The table below lists density of states near the Fermi level and Fermi velocity for 9 crystals of space group P4/mmm, calculated with PBE in FLEUR. Geometries come from an earlier relaxation with PBEsol. Note on the mass column: it is determined by the formula and involves no calculation.

| crystal | mean atomic mass (u) | DOS within 0.2 eV of the Fermi level (states/eV per atom) | mean Fermi velocity (×10⁵ m/s) |
|---|---|---|---|
| TiVC2 | 31 | 0.415 | 4.42 |
| ScVZn2 | 57 | 0.801 | 2.10 |
| TaCrC2 | 64 | 0.567 | 3.23 |
| HfNiSi2 | 73 | 0.455 | 5.18 |
| NbAlMo2 | 78 | 0.843 | 3.62 |
| CaLa | 89 | 1.579 | 3.16 |
| MnGa2Ir | 97 | 0.374 | 5.65 |
| RuMo | 99 | 1.060 | 6.03 |
| InCuAg2 | 99 | 0.287 | 11.57 |

The Fermi velocity of InCuAg2 is the highest in the set (11.57 ×10⁵ m/s), and that of ScVZn2 is the lowest (2.10 ×10⁵ m/s). There is a positive tendency between Fermi velocity and mean atomic mass. Where the Fermi velocity is higher, the mean atomic mass is mostly higher too. The tendency breaks for TiVC2 and CaLa. Although the Fermi velocity of TiVC2 (4.42 ×10⁵ m/s) is higher than that of CaLa (3.16 ×10⁵ m/s), the mean atomic mass of TiVC2 (31 u) is lower than that of CaLa (89 u).